## Crystals that contain vanadium: volume per atom, formation energy and density

Listed below are 12 crystals that contain vanadium together with their volume per atom, formation energy and density. The values come from HSE06 calculations performed in the unnamed plane-wave code. The mean atomic mass given in the table is derived from the composition alone.

```
crystal   structure  volume per atom (Å³)  mean atomic mass (u)  formation energy (eV/atom)  density (g/cm³)
VW2          I4/mmm                 14.81                 139.5                      -0.108             15.6
ZrTaV4        F-43m                 15.41                  79.3                       0.009              8.5
ZrTaV4         Pmma                 15.56                  79.3                      -0.026              8.5
Nb5VNi2       P-4m2                 15.54                  79.1                      -0.019              8.5
V5Ru           Cmmm                 12.95                  59.3                      -0.303              7.6
VWB4           Pmma                  8.18                  46.3                      -0.414              9.4
TaVO5           P-1                 11.14                  44.6                      -2.571              6.6
TiV2MoN4       P3m1                  8.98                  37.7                      -1.059              7.0
VB             Cmcm                  8.80                  30.9                      -1.003              5.8
TiVO4          Pnc2                  9.82                  27.1                      -2.858              4.6
Ca3V2O8        C2/m                 13.10                  26.9                      -2.915              3.4
MgVO3          Cmcm                 13.82                  24.6                      -2.787              3.0
```

The highest density in the table belongs to VW2 (15.6 g/cm³), and the lowest to MgVO3 (3.0 g/cm³). The densities and mean atomic masses broadly follow each other: where the density is higher, the mean atomic mass is mostly higher too. A case that does not fit is the comparison of VWB4 (density 9.4 g/cm³, mean atomic mass 46.3 u) with ZrTaV4 (F-43m) (density 8.5 g/cm³, mean atomic mass 79.3 u), where the higher density is accompanied by a lower mean atomic mass. Although the atoms of ZrTaV4 (F-43m) are heavier, ZrTaV4 (F-43m) is the less dense of the two because they take up more room, with a volume per atom of 15.41 Å³ against 8.18 Å³ for VWB4. Density is the mean atomic mass divided by the volume per atom, so the larger volume accounts for the difference.